Calculated density of states near the Fermi level and volume per atom of crystals that contain palladium

This table collects calculated density of states near the Fermi level and volume per atom for 11 crystals that contain palladium, obtained with LDA in SIESTA.

```
crystal,structure,DOS within 0.2 eV of the Fermi level (states/eV per atom),volume per atom (Å³)
Ba2PdO3,Immm,0.16,16.648
ZrPdSe4,P2/m,0.31,21.323
AlPd3Bi2Br2,I-4m2,0.31,21.984
GaPd,CsCl type,0.32,14.063
PdBi2,I4/mmm,0.39,23.942
Pd3Si2,P-3m1,0.47,14.539
NiPdTe2Se2,P2/m,0.50,20.552
PdTe,R-3m,0.52,21.791
TiPd2,Immm,0.54,14.432
SrPd2Si2,I4/mmm,0.56,17.744
ZrTi2PdSi4,Pmmm,0.63,14.630
```

The highest density of states near the Fermi level in the table belongs to ZrTi2PdSi4, at 0.63 states/eV per atom, and the lowest to Ba2PdO3, at 0.16 states/eV per atom. The table shows no clear relation between the volume per atom and the density of states near the Fermi level. For the 3 crystals that contain silicon, the mean density of states near the Fermi level is 0.55 states/eV per atom, against 0.38 states/eV per atom for the rest.

The calculations say nothing about whether each crystal can actually be made. Several of them are hypothetical.